For 8 crystals of space group Pmn2_1 that contain antimony I calculated the lattice parameters a with PBE, using the unnamed plane-wave code. The results are in the table. The mean atomic mass in the table is not a calculated result. It follows from the formula.

```
crystal   a (Å)  mean atomic mass (u)
InCoAgSb   3.15                100.85
FeAgSnSb   3.27                101.05
WBiSb      3.35                171.53
AgPtSnSb   3.54                135.86
GaCoAgSb   3.81                 89.57
AlCoAgSb   3.88                 78.89
GaAlSb2    4.40                 85.06
MgCoAgSb   4.47                 78.22
```

I get the largest lattice parameter a for MgCoAgSb, at 4.47 Å, and the smallest lattice parameter a for InCoAgSb, at 3.15 Å. On the whole, the lattice parameter a is smaller where the mean atomic mass is higher. An exception is WBiSb: its mean atomic mass is higher than that of InCoAgSb (171.53 u against 100.85 u), yet its lattice parameter a is larger (3.35 Å against 3.15 Å).